Computed change in volume per atom, distance to the site's neighbours and density of states near the Fermi level of point defects in crystals that contain carbon

The table holds calculated change in volume per atom, distance to the site's neighbours and density of states near the Fermi level. It covers 7 point defects in crystals that contain carbon. The method is PBEsol, and the program is VASP.

```
crystal,crystal structure,defect,change in volume (%),mean distance to neighbours (Å),DOS within 0.4 eV of the Fermi level (states/eV per atom)
Ti5Si3C,P6_3/mcm,"Zr-doped, cell of 36 atoms",1.5,2.6602,0.569
TaNbCN,P3m1,11.1% P,2.5,2.3439,0.380
Nb4C3,R-3m,"Si-doped, cell of 28 atoms",3.3,2.4018,0.376
TaNb3C4,P-6m2,"Sb-doped, cell of 32 atoms",1.2,2.1954,0.347
Hf6CN5,P2/m,8.33% Sb,2.4,2.3596,0.267
Hf4CN3,Cmmm,12.5% Zr,0.5,2.2850,0.254
Si2GeC,Cm,25% N,5.3,2.1098,0.153
```

The density of states near the Fermi level ranges from 0.153 states/eV per atom for Si2GeC with 25% N to 0.569 states/eV per atom for Zr-doped Ti5Si3C. Where the density of states near the Fermi level is higher, the distance to the site's neighbours is usually larger too. Compare TaNbCN with 11.1% P with Si-doped Nb4C3. The density of states near the Fermi level of TaNbCN with 11.1% P, 0.380 states/eV per atom, is higher than the 0.376 states/eV per atom of Si-doped Nb4C3. The distance to the site's neighbours of TaNbCN with 11.1% P, 2.3439 Å, is smaller than the 2.4018 Å of Si-doped Nb4C3. This goes against the tendency.